The density and mean nearest-neighbour distance of 17 crystals that contain zirconium follow. They were calculated with UPET 0.3.1, using PET-OMat-S. Mean atomic mass comes from the chemical formula alone, not from the calculations.

| crystal | structure | density (g/cm³) | mean nearest-neighbour distance (Å) | mean atomic mass (u) |
|---|---|---|---|---|
| BaZrGa6 | P4/mmm | 6.25 | 2.99 | 80.86 |
| Zr3Au | Pm-3n | 9.23 | 2.85 | 117.66 |
| ZrNbGe2 | Immm | 7.49 | 2.70 | 82.35 |
| ZrTiPdSi3 | Amm2 | 5.69 | 2.62 | 54.96 |
| Zr2TiVSi4 | Pmm2 | 5.06 | 2.60 | 49.20 |
| ZrHf3Mn8 | P3m1 | 10.46 | 2.57 | 88.85 |
| Zr2TlC | P6_3/mmc | 8.85 | 2.53 | 99.71 |
| ZrSiGe2 | Amm2 | 5.22 | 2.53 | 66.14 |
| Zr2Fe8WMo | P3m1 | 9.50 | 2.53 | 75.75 |
| Zr2TaCo3 | Cm | 9.42 | 2.46 | 90.03 |
| ZrHfN | Cmmm | 9.92 | 2.25 | 94.57 |
| Sr2ZrHfO6 | I4/m | 6.40 | 2.20 | 54.09 |
| ZrHfMo4N6 | C2/m | 9.33 | 2.14 | 61.46 |
| ZrCr3N4 | Cmmm | 6.42 | 2.10 | 37.91 |
| ZrHfSn2O8 | Pm | 4.61 | 2.00 | 52.93 |
| ZrMo2O8 | C2/c | 4.58 | 1.84 | 37.37 |
| ZrCoH3 | Cmcm | 6.43 | 1.75 | 30.64 |

The density ranges from 4.58 g/cm³ for ZrMo2O8 to 10.46 g/cm³ for ZrHf3Mn8. There is a positive tendency. Where the mean atomic mass is higher, the density is mostly higher too. An exception: ZrSiGe2 has a higher mean atomic mass than ZrCoH3 (66.14 u against 30.64 u). Its density is lower all the same (5.22 g/cm³ against 6.43 g/cm³). Why is ZrSiGe2 less dense than ZrCoH3 despite its heavier atoms? The volume per atom of ZrSiGe2 is 21.02 Å³. For ZrCoH3 it is 7.91 Å³. Density equals mean atomic mass divided by volume per atom, and the volume difference outweighs the mass difference. Crystals that contain oxygen: 3 entries, mean density 5.20 g/cm³. All others: mean density 7.80 g/cm³.